Below are calculated surface energy, net spin moment per atom and work function for 17 films that contain cobalt. The method throughout is PBEsol, and the code is VASP.

```
crystal           crystal structure    film  surface energy (J/m²)  net moment per atom (μB)  work function (eV)
AlCoCu(110)                    I4mm   4.0 Å                   1.91                      0.36               4.540
CoNiPt(110)                    I4mm   7.4 Å                   2.48                      0.95               5.170
Al2Co(11-20)                  P-3m1   4.1 Å                   1.77                      0.32               4.257
CoAg(10-10)                    R-3m   3.9 Å                   1.51                      0.94               4.683
FeCo5(001)                     P2/m   6.0 Å                   2.50                      1.81               5.134
Co2Pd4Si3(010)                 Amm2  15.5 Å                   2.23                      0.12               4.867
La2Co2Se2O3(100)             I4/mmm   4.0 Å                   0.72                      0.49               4.393
FeCo2Ni4(11-20)                R-3m   3.7 Å                   2.70                      1.32               4.534
LaCo2As2(101)                I4/mmm   7.5 Å                   1.17                      0.00               4.345
Fe5Co4Ni(110)                P4/mmm   5.9 Å                   2.52                      2.15               4.945
LaCoAgGe2(100)                I-4m2   6.3 Å                   1.33                      0.01               3.805
SrCo2As2(101)                I4/mmm   7.4 Å                   1.04                      0.00               4.039
CoPd(11-20)                 WC type   6.6 Å                   2.12                      1.10               4.665
Fe3Co2Ni(100)                  Cmmm   3.8 Å                   2.54                      2.14               4.856
Co3Ni2Ir(10-10)               P-3m1   6.6 Å                   2.65                      1.10               4.876
CoRh(10-10)                    R-3m   3.8 Å                   2.65                      1.30               4.832
Co4Pd3(100)                    C2/m  10.4 Å                   2.26                      1.16               4.744
```

On the whole, the surface energy goes up as the net spin moment per atom goes up. Expect some exceptions. For CoAg(10-10) and Co2Pd4Si3(010) the rule breaks down. The net spin moment per atom is 0.94 μB for CoAg(10-10) and 0.12 μB for Co2Pd4Si3(010), while the surface energy is 1.51 J/m² for CoAg(10-10) and 2.23 J/m² for Co2Pd4Si3(010), so the surface energy of CoAg(10-10) is lower.

CoNiPt(110) and CoAg(10-10) have nearly the same net spin moment per atom, 0.95 μB and 0.94 μB, but clearly different values of the surface energy, 2.48 J/m² and 1.51 J/m². For the 4 entries that contain iron, the mean net spin moment per atom comes to 1.85 μB. For all other entries it is 0.60 μB.